I ran PBEsol calculations in VASP 6.6.1 on 13 crystals of space group I-4 that contain phosphorus to get their effective electron mass, effective hole mass and band gap. The table gives the results.

```json
[
  {"crystal": "Ga5Sb4P", "electron mass (mₑ)": 0.02, "hole mass (mₑ)": 0.1, "band gap (eV)": 0.295},
  {"crystal": "Ga4InAs4P", "electron mass (mₑ)": 0.03, "hole mass (mₑ)": 0.1, "band gap (eV)": 0.477},
  {"crystal": "MgCdSn2P4", "electron mass (mₑ)": 0.09, "hole mass (mₑ)": 0.2, "band gap (eV)": 0.866},
  {"crystal": "CaCdSn2P4", "electron mass (mₑ)": 0.11, "hole mass (mₑ)": 0.3, "band gap (eV)": 0.758},
  {"crystal": "Al4Sb2AsP", "electron mass (mₑ)": 0.31, "hole mass (mₑ)": 0.3, "band gap (eV)": 1.073},
  {"crystal": "Al4InSb4P", "electron mass (mₑ)": 0.31, "hole mass (mₑ)": 0.2, "band gap (eV)": 1.138},
  {"crystal": "Be2SiSnP4", "electron mass (mₑ)": 0.32, "hole mass (mₑ)": 0.3, "band gap (eV)": 0.767},
  {"crystal": "Zn2SiSnP4", "electron mass (mₑ)": 0.39, "hole mass (mₑ)": 0.2, "band gap (eV)": 1.087},
  {"crystal": "MgCdSi2P4", "electron mass (mₑ)": 0.41, "hole mass (mₑ)": 0.3, "band gap (eV)": 1.334},
  {"crystal": "LiZnPO4", "electron mass (mₑ)": 0.53, "hole mass (mₑ)": 2.7, "band gap (eV)": 4.185},
  {"crystal": "LiZnPTe4", "electron mass (mₑ)": 0.67, "hole mass (mₑ)": 0.5, "band gap (eV)": 0.375},
  {"crystal": "LiZnPSe4", "electron mass (mₑ)": 0.99, "hole mass (mₑ)": 0.7, "band gap (eV)": 1.568},
  {"crystal": "LiZnPS4", "electron mass (mₑ)": 1.27, "hole mass (mₑ)": 0.9, "band gap (eV)": 2.578}
]
```

The largest band gap here belongs to LiZnPO4, at 4.185 eV. At the other end is Ga5Sb4P, with 0.295 eV. I see the effective electron mass and the band gap rising together in most cases: a crystal with a larger effective electron mass usually has a larger band gap. An exception I find is LiZnPTe4, whose effective electron mass (0.67 mₑ) is larger than that of Al4InSb4P (0.31 mₑ) while its band gap (0.375 eV) is smaller than that of Al4InSb4P (1.138 eV). Mean band gap: 2.176 eV over the 4 crystals that contain lithium, 0.866 eV over the rest.